Computed maximum shift of a host atom, maximum gap near the Fermi level, outward shift of the neighbours and defect formation energy across a set of point defects in crystals that contain selenium

The table below lists the maximum shift of a host atom, maximum gap near the Fermi level, outward shift of the neighbours and defect formation energy of 11 point defects in crystals that contain selenium, all calculated with r2SCAN in the unnamed code.

| crystal | crystal structure | defect | max. shift of a host atom (Å) | max. gap near the Fermi level (eV) | mean outward shift of neighbours (Å) | defect formation energy (eV) |
|---|---|---|---|---|---|---|
| Pb7TeSeS5 | R3m | Se-on-S antisite (site 3 of 5), cell of 42 atoms | 0.06 | 0.689 | 0.059 | 0.034 |
| ZnCd3Te2Se2 | P3m1 | Te-on-Se antisite (next to 3 Cd and 1 Zn), cell of 32 atoms | 0.13 | 0.578 | 0.124 | 0.542 |
| WSeS | – | S-on-W antisite, sheet, cell of 36 atoms | 0.19 | 0.535 | 0.076 | 5.577 |
| CaFeSeO | Pnma | Fe vacancy, cell of 31 atoms | 0.36 | 0.353 | 0.274 | 0.927 |
| Zn5Se2S3 | R3m | S vacancy (site 2 of 3), cell of 29 atoms | 0.52 | 1.845 | -0.222 | 4.178 |
| Cd3Se2S | Cm | S vacancy (site 1 of 2), cell of 35 atoms | 0.65 | 1.708 | -0.250 | 3.132 |
| Zn2SeS | P3m1 | S vacancy (site 2 of 2), cell of 31 atoms | 0.72 | 1.966 | -0.095 | 4.135 |
| Cd4SeS3 | Pmm2 | Se vacancy, cell of 31 atoms | 0.73 | 1.631 | -0.240 | 3.027 |
| ZnCd5Se3S3 | P3m1 | Se vacancy (site 2 of 3), cell of 47 atoms | 0.78 | 1.276 | -0.463 | 2.959 |
| Ga4In2SeS5 | – | Ga vacancy (site 3 of 4), sheet, cell of 35 atoms | 1.17 | 1.467 | -0.665 | 3.090 |
| Zn3Hg2Se5 | R3m | Se-on-Hg antisite (site 2 of 2), cell of 30 atoms | 1.30 | 0.877 | -0.001 | 1.524 |

At the upper end of the range of maximum gap near the Fermi level lies the S vacancy in Zn2SeS with 1.966 eV, and at the lower end the Fe vacancy in CaFeSeO with 0.353 eV. Moving to entries with a larger outward shift of the neighbours, one usually finds that the maximum gap near the Fermi level is smaller. One deviation concerns the S vacancy in Zn2SeS and the Se vacancy in ZnCd5Se3S3, where the outward shift of the neighbours is larger for the S vacancy in Zn2SeS (-0.095 Å, compared with -0.463 Å for the Se vacancy in ZnCd5Se3S3) but the maximum gap near the Fermi level of the S vacancy in Zn2SeS (1.966 eV) is larger than that of the Se vacancy in ZnCd5Se3S3 (1.276 eV). The tendency is also broken by the S vacancy in Zn5Se2S3 and the Ga vacancy in Ga4In2SeS5, since the S vacancy in Zn5Se2S3, despite its larger outward shift of the neighbours (-0.222 Å, compared with -0.665 Å for the Ga vacancy in Ga4In2SeS5), has a maximum gap near the Fermi level of 1.845 eV, which is larger than the 1.467 eV of the Ga vacancy in Ga4In2SeS5. On average, crystals that contain sulfur (8 of them) show a maximum gap near the Fermi level of 1.390 eV, and the others one of 0.603 eV. Only neutral defects are considered here, and the atoms involved are exchanged with the pure elements.